**Results for crystals that contain titanium: elastic constant C13, elastic constant C12 and volume per atom**

Values of elastic constant C13, elastic constant C12 and volume per atom were calculated for 7 crystals that contain titanium using PET-OMat-S+D3(BJ) in UPET and are tabulated here.

| crystal | structure | C13 (GPa) | C12 (GPa) | volume per atom (Å³) |
|---|---|---|---|---|
| TiPbI3Cl3 | P3 | 1.87 | 7 | 34.46 |
| TiPBr | P3m1 | 10.77 | 25 | 20.80 |
| HfTiS4 | P-3m1 | 11.52 | 29 | 19.95 |
| TiSn3SeS7 | P3m1 | 11.99 | 38 | 22.08 |
| TiSnSeS3 | P3m1 | 14.13 | 39 | 21.19 |
| Ti2AlNi2P | R3m | 88.70 | 96 | 14.13 |
| Ti2InNi2P | R3m | 104.10 | 101 | 15.13 |

The volume per atom ranges from 14.13 Å³ for Ti2AlNi2P to 34.46 Å³ for TiPbI3Cl3. Ranked by elastic constant C13, the crystals largely fall in the reverse order in volume per atom, but the match is not exact. One exception is TiSn3SeS7 compared with TiPBr. Its elastic constant C13 of 11.99 GPa exceeds the 10.77 GPa of TiPBr, while its volume per atom of 22.08 Å³ is larger than the 20.80 Å³ of TiPBr. A further case concerns TiSnSeS3 and HfTiS4. Here TiSnSeS3 has the higher elastic constant C13, 14.13 GPa against 11.52 GPa for HfTiS4, and its volume per atom (21.19 Å³) is still larger than that of HfTiS4 (19.95 Å³). A mean volume per atom of 16.69 Å³ is found for the 3 crystals that contain phosphorus. The other crystals average 24.42 Å³.